**Computed band gap, mean nearest-neighbour distance and density for crystals that contain strontium**

We calculate band gap, mean nearest-neighbour distance and density for 12 crystals that contain strontium with r2SCAN, running VASP, and list the results below. The mean atomic mass follows from the formula of each crystal and is no output of the calculations.

| crystal | band gap (eV) | mean nearest-neighbour distance (Å) | mean atomic mass (u) | density (g/cm³) |
|---|---|---|---|---|
| Ba3SrHf2O8 (Amm2) | 4.1 | 2.226 | 70.3 | 7.186 |
| BaSrZr2O6 (Cmcm) | 3.9 | 2.225 | 50.3 | 5.793 |
| Sr2ZrTiO6 (P4mm) | 3.0 | 2.095 | 41.0 | 5.143 |
| Sr2ZrHfP4 (Imma) | 0.0 | 2.738 | 71.1 | 5.208 |
| Sr3ZrSn2O9 (P4/mmm) | 2.7 | 2.206 | 49.0 | 5.924 |
| SrCaTi2O6 (Imm2) | 2.6 | 2.039 | 31.9 | 4.559 |
| Sr2RuSnO6 (I4/m) | 0.3 | 2.116 | 49.1 | 6.341 |
| Sr3Sc2ZrO9 (P-3m1) | 0.0 | 2.225 | 39.2 | 4.627 |
| BaSrPb4 (P2/m) | 0.0 | 3.197 | 175.6 | 7.980 |
| Sr2IN (R-3m) | 2.3 | 2.865 | 79.0 | 4.837 |
| Sr3VPO8 (R3m) | 4.2 | 1.823 | 36.4 | 4.477 |
| Sr2MgN2 (I4/mmm) | 0.0 | 2.223 | 45.5 | 3.742 |

- We see a general tendency for a higher mean atomic mass to go with a higher density.
- Sr2IN and Sr3ZrSn2O9 do not fit the tendency. With the higher mean atomic mass (79.0 u against 49.0 u), Sr2IN still has the lower density (4.837 g/cm³ against 5.924 g/cm³).
- The comparison of Sr2IN and Sr3ZrSn2O9 follows from the volumes. The atoms of Sr2IN occupy 27.13 Å³ each, those of Sr3ZrSn2O9 only 13.74 Å³. With density given by mean atomic mass over volume per atom, Sr2IN ends up less dense even though its atoms are heavier.
- We split the table: 3 crystals contain barium and average 6.986 g/cm³ for the density, the remaining ones 4.984 g/cm³.
- BaSrPb4 has the highest density in the table, at 7.980 g/cm³, and Sr2MgN2 the lowest, at 3.742 g/cm³.
- The mean atomic mass hardly separates Ba3SrHf2O8 (70.3 u) from Sr2ZrHfP4 (71.1 u). The density does, with 7.186 g/cm³ against 5.208 g/cm³.